Values: band gaps of 12 crystals that contain gallium, obtained from PBEsol+D3(BJ) calculations run in GPAW 26.7.0. The crystal structures were relaxed beforehand with PBE+D3(BJ). The mean atomic mass follows directly from the formula.

```
crystal      structure  band gap (eV)  mean atomic mass (u)
GaBAsN           P-6m2           0.68                    42
GaBiTeSe2          R3m           0.00                   113
AlGa4In3S8        P3m1           1.14                    57
GaB5P3N3          Amm2           0.00                    22
GaAgTeSe          P3m1           0.00                    96
AlGa4In3Te8       P3m1           0.21                   104
Ga2PN            P-6m2           0.00                    46
GaB3P2N2          P3m1           0.00                    24
AlGa4In3Se8       P3m1           0.55                    80
GaInSe2           P3m1           0.26                    86
GaAlN2           P-6m2           1.58                    31
Ga4TeSe3          P2/m           0.49                    80
```

Down one group (AlGa4In3S8 1.14 eV, AlGa4In3Se8 0.55 eV, AlGa4In3Te8 0.21 eV), the band gap decreases at every step. No clear link between band gap and mean atomic mass appears in these values. For the 4 crystals that contain aluminium, the band gap averages 0.87 eV. For the others it averages 0.18 eV.